Here we have 9 crystals of three elements, and for each one the table lists the maximum zone-centre phonon frequency without LO shift, refractive index and density, all calculated with PBEsol in VASP.

```
crystal	max. phonon at Γ, no LO shift (cm⁻¹)	long-wavelength refractive index	density (g/cm³)
BaWS4 (I4_1/a)	479.05	2.474	4.5
Na2PtCl6 (Fm-3m)	360.31	1.903	3.5
ScInO3 (R3m)	596.51	2.169	5.4
Li4Br3Cl (Pm-3m)	235.71	1.855	3.3
Al4GaAs5 (I-4)	352.52	3.197	4.0
ZrTiO4 (Pnc2)	782.03	2.462	5.0
LaAlO3 (P-3m1)	697.62	2.225	5.7
MgMoN2 (P6_3/mmc)	781.14	3.382	6.4
MgZn2Te3 (Imm2)	260.97	2.774	5.0
```

Of all the crystals here, ZrTiO4 gives the highest maximum zone-centre phonon frequency without LO shift, 782.03 cm⁻¹, and Li4Br3Cl the lowest maximum zone-centre phonon frequency without LO shift, 235.71 cm⁻¹. There's a trend here: go to a higher maximum zone-centre phonon frequency without LO shift and the density tends to be higher too. Take Na2PtCl6 and MgZn2Te3, though. The maximum zone-centre phonon frequency without LO shift of Na2PtCl6 is higher, 360.31 cm⁻¹ to 260.97 cm⁻¹, but its density, at 3.5 g/cm³, is lower than the 5.0 g/cm³ of MgZn2Te3. Averaging the maximum zone-centre phonon frequency without LO shift over the 3 crystals that contain oxygen gives 692.05 cm⁻¹. Over the others it gives 411.62 cm⁻¹. Look at ZrTiO4 and MgMoN2. Their maximum zone-centre phonon frequency without LO shift is nearly the same (782.03 cm⁻¹, 781.14 cm⁻¹), but the density is not: 5.0 g/cm³ for ZrTiO4, 6.4 g/cm³ for MgMoN2.